The table lists the formation energy and volume per atom of 9 crystals that contain bromine, calculated with r2SCAN+D3(BJ) in the unnamed plane-wave code. The mean atomic mass is not a calculated result but follows from the formula.

```
crystal              formation energy (eV/atom)  mean atomic mass (u)  volume per atom (Å³)
HC4BrN (P-1)                               0.12                    20                 13.50
C4S3Br4 (P-1)                              0.06                    42                 22.86
Ca2CuBr2O2 (I4/mmm)                       -2.26                    48                 18.10
Na6CdBr8 (Fm-3m)                          -1.82                    59                 26.91
Zn6Sb3BrCl2 (P31m)                        -0.32                    76                 27.32
TaBr3O (C2/m)                             -1.81                    87                 24.74
Cs2AuPBr6 (P4/mmm)                        -1.14                    97                 31.17
Au5HBr4 (I4/mmm)                          -0.02                   131                 26.82
Bi4I3Br (Cm)                              -0.55                   162                 39.84
```

At 0.12 eV/atom, the formation energy of HC4BrN is the highest in the table. That of Ca2CuBr2O2, at -2.26 eV/atom, is the lowest. Sorting the table by volume per atom leaves the formation energy without a clear pattern. With almost equal volume per atom, 26.91 Å³ for Na6CdBr8 and 26.82 Å³ for Au5HBr4, the two differ clearly in formation energy: -1.82 eV/atom against -0.02 eV/atom.